Density, longitudinal speed of sound, elastic constant C12 and transverse speed of sound, calculated with MACE-MPA-0 in MACE, for 10 crystals of four elements. Values are below.

```
crystal     structure  density (g/cm³)  longitudinal speed of sound (km/s)  C12 (GPa)  transverse speed of sound (km/s)
ZrHfGe2O8        P422            7.108                                6.74      202.6                              3.25
ZrHfCN         P4/mmm           10.030                                7.28      192.8                              4.32
MnCoOsSi        F-43m           11.275                                5.57      172.3                              2.96
ScRu2BiO6          R3            7.437                                5.45      154.7                              2.24
HfTiVN3          P3m1            8.838                                6.85      148.2                              3.80
TiCdSeO2       P4/mmm            5.639                                5.37       90.3                              2.96
AlGaAg2O4       P-6m2            6.502                                5.94       86.3                              3.08
AlAg2BS4          I-4            4.165                                4.96       60.8                              2.33
Be2CdHgS4        P3m1            4.744                                4.45       42.7                              2.24
Mn2GaAgTe4      I-42m            5.149                                3.29       33.2                              1.59
```

Crystals with a higher longitudinal speed of sound mostly have a higher elastic constant C12 too. Not without exceptions. Compare HfTiVN3 and MnCoOsSi. HfTiVN3 has the higher longitudinal speed of sound, 6.85 km/s against 5.57 km/s. But its elastic constant C12 is lower, 148.2 GPa against 172.3 GPa. Another exception: AlGaAg2O4 against ScRu2BiO6. The longitudinal speed of sound of AlGaAg2O4 is higher, 5.94 km/s against 5.45 km/s. Its elastic constant C12 is still lower, 86.3 GPa against 154.7 GPa. Largest value of elastic constant C12 is for ZrHfGe2O8 (202.6 GPa). Smallest is for Mn2GaAgTe4 (33.2 GPa).